### Results for crystals of space group P312: minimum direct gap, effective electron mass and lattice parameter a

The following values are calculated, not measured: minimum direct gap, effective electron mass and lattice parameter a for 8 crystals of space group P312, obtained with PBEsol in VASP. These results say nothing about whether all the crystals can be made, and a number of them are purely hypothetical.

```
crystal    minimum direct gap (eV)  electron mass (mₑ)  a (Å)
LiZnAlF6                       6.1                0.57   4.87
CaTiMoO6                       2.8                2.42   5.10
PbSbAsO6                       2.4                0.36   5.14
CaMoSnO6                       2.2                0.76   5.29
TiGeO4                         4.1                1.82   5.62
Ti3GeO8                        3.5                1.49   5.80
HfGeO4                         4.5                0.73   5.99
CaSnPbCl6                      2.8                0.61   7.08
```

The largest effective electron mass in the table belongs to CaTiMoO6 (2.42 mₑ), and the smallest to PbSbAsO6 (0.36 mₑ). I see no clear relation between the lattice parameter a and the effective electron mass in this table.